Mean nearest-neighbour distance, formation energy and band gap of crystals that contain sulfur

Below are calculated values of the mean nearest-neighbour distance, formation energy and band gap for 10 crystals that contain sulfur. The method throughout was PBEsol, run in Quantum ESPRESSO 7.5. The column of mean atomic mass comes from the chemical formula, not from the calculations.

```
crystal         structure  mean nearest-neighbour distance (Å)  mean atomic mass (u)  formation energy (eV/atom)  band gap (eV)
CdPb3S4              R-3m                                2.862                107.78                       -0.55            0.5
Nb2InCoS2              Pm                                2.320                 70.61                       -0.57            0.0
Hg3SeS2             I-4m2                                2.570                124.14                       -0.18            0.0
Na2V3TeS6           P-62m                                2.427                 43.23                       -1.04            0.0
VS              NiAs type                                2.353                 41.50                       -1.06            0.0
CaSO4              I4_1/a                                1.644                 22.69                       -2.27            6.1
TiMnS4             P2_1/c                                2.298                 38.51                       -0.76            0.0
PbS           zinc blende                                2.830                119.63                       -0.30            0.6
Zn3SiGe2C3S3         P31m                                2.045                 41.81                       -0.06            1.4
LaYTi2S6            Fm-3m                                2.507                 51.59                       -1.53            0.0
```

Where the mean nearest-neighbour distance is larger, the mean atomic mass is mostly higher as well, though not in every case. Compare CdPb3S4 and Hg3SeS2. Although CdPb3S4 has the larger mean nearest-neighbour distance (2.862 Å, with 2.570 Å for Hg3SeS2), its mean atomic mass is lower, at 107.78 u against 124.14 u. Of the crystals listed, CdPb3S4 has the largest mean nearest-neighbour distance, at 2.862 Å, whilst CaSO4 has the smallest, at 1.644 Å.

Measured band gaps are usually larger than those obtained with PBEsol.